**Point defects in crystals that contain oxygen compared by distance to the site's neighbours and change in volume per atom**

Below are distance to the site's neighbours and change in volume per atom for 10 point defects in crystals that contain oxygen. All numbers come from PET-OMat-S calculations run in UPET.

```
crystal,crystal structure,defect,mean distance to neighbours (Å),change in volume (%)
ZrCrO3,Pnma,4.17% N,2.07,-1.69
CaTiGeO5,C2/c,"Cl-doped, cell of 32 atoms",2.21,3.34
MgZnO2,P3m1,"Mn-doped, cell of 36 atoms",2.08,0.72
YTaO4,P2/c,"W-doped, cell of 24 atoms",2.03,0.17
Zr3HfO8,P-4m2,16.7% Y,2.25,2.62
Na2ScPCO7,P2_1/m,"As-doped, cell of 48 atoms",1.72,1.68
HfO2,P4_2/nmc,"Re-doped, cell of 48 atoms",2.03,-0.94
VSeO4,P2_1/c,6.25% Cl,2.44,3.33
Ta2O5,Pmmn,25% Zr,2.10,3.14
TiSi2O6,C2,16.7% P,2.31,9.29
```

Broadly, where the distance to the site's neighbours is larger, the change in volume per atom is larger too. Compare ZrCrO3 with 4.17% N with As-doped Na2ScPCO7. The distance to the site's neighbours of ZrCrO3 with 4.17% N is 2.07 Å, that of As-doped Na2ScPCO7 1.72 Å, and yet the change in volume per atom of ZrCrO3 with 4.17% N (-1.69 %) is smaller than that of As-doped Na2ScPCO7 (1.68 %).